For this table we took 9 crystals of space group R-3m that contain tellurium and ran r2SCAN+rVV10 calculations in the unnamed plane-wave code to get their mean nearest-neighbour distance and minimum direct gap. Unlike the other columns, the mean atomic mass needed no calculation, since the formula fixed it.

| crystal | mean nearest-neighbour distance (Å) | mean atomic mass (u) | minimum direct gap (eV) |
|---|---|---|---|
| GeBi2Te4 | 3.03 | 143 | 0.9 |
| GeSb2Te4 | 2.99 | 118 | 0.4 |
| As2Te2Se | 2.80 | 97 | 0.7 |
| Sb2TeSe2 | 2.88 | 106 | 0.6 |
| Sc2TeSe2 | 2.70 | 75 | 1.7 |
| PbAs2Te2S2 | 2.80 | 97 | 0.6 |
| Bi2Te3 | 3.10 | 160 | 0.7 |
| PbAs2Te2O2 | 2.57 | 92 | 0.8 |
| PbAs2Te2Se2 | 2.85 | 110 | 0.5 |

- Crystals whose mean nearest-neighbour distance was larger usually had a mean atomic mass that was higher as well, with some exceptions.
- Take Sb2TeSe2 and PbAs2Te2Se2. Sb2TeSe2 had a larger mean nearest-neighbour distance (2.88 Å vs. 2.85 Å) but a lower mean atomic mass (106 u vs. 110 u), which went against the trend.
- Down the group, PbAs2Te2O2 2.57 Å, PbAs2Te2S2 2.80 Å, PbAs2Te2Se2 2.85 Å, each step gave a greater value of mean nearest-neighbour distance than the one before.